**Results for point defects in crystals that contain oxygen: gap between filled and empty levels and outward shift of the neighbours**

This entry records the gap between filled and empty levels and outward shift of the neighbours of 14 point defects in crystals that contain oxygen. The values came from rev-vdW-DF2 calculations run in VASP.

| crystal | crystal structure | defect | gap between filled and empty levels (eV) | mean outward shift of neighbours (Å) |
|---|---|---|---|---|
| WMoO4 | P-6m2 | O vacancy (next to 3 Mo), +2% biaxial strain in the (0001) plane, cell of 23 atoms | 0.0 | 0.000 |
| MgPbO2 | P4mm | Mg vacancy (site 1 of 3), cell of 23 atoms | 0.0 | 0.034 |
| AgNO2 | Imm2 | Ag vacancy, cell of 31 atoms | 0.0 | 0.058 |
| NiSnCl2O2 | Pmm2 | Cl vacancy (next to 2 Ni), cell of 23 atoms | 0.1 | 0.003 |
| PbO | P4/nmm | O vacancy, −1.5% biaxial strain in the (001) plane, cell of 31 atoms | 0.1 | -0.069 |
| CrBrO | Pmmn | Br vacancy, cell of 23 atoms | 0.4 | 0.014 |
| WO2 | P6_3/mmc | O vacancy, cell of 23 atoms | 0.5 | -0.014 |
| Mg2CdSnO4 | Pm | O vacancy (next to 1 Cd, 1 Mg and 2 Sn), cell of 31 atoms | 0.5 | -0.089 |
| GeSnO2 | P4/nmm | Ge-on-Sn antisite, cell of 32 atoms | 1.0 | -0.063 |
| WMoO6 | Pm | Mo-on-W antisite, cell of 32 atoms | 1.4 | -0.008 |
| SiGeO4 | P-4m2 | O vacancy (next to 2 Ge), cell of 23 atoms | 1.5 | -0.167 |
| Hg2SO4 | P2/c | Hg vacancy, cell of 27 atoms | 1.6 | -0.072 |
| ZnCdH4O4 | P2/m | O vacancy (3-fold site), cell of 29 atoms | 2.7 | -0.893 |
| AlHO2 | Cmc2_1 | O vacancy (4-fold site), cell of 31 atoms | 3.4 | -0.030 |

The largest outward shift of the neighbours in the table was found for the Ag vacancy in AgNO2, at 0.058 Å. The smallest outward shift of the neighbours was that of the O vacancy in ZnCdH4O4, at -0.893 Å. Crystals with a larger outward shift of the neighbours mostly had a smaller gap between filled and empty levels. Against this tendency, the gap between filled and empty levels of the Mo-on-W antisite in WMoO6 (1.4 eV) was larger than that of the O vacancy in PbO (0.1 eV), even though the Mo-on-W antisite in WMoO6 had the larger outward shift of the neighbours (-0.008 Å against -0.069 Å).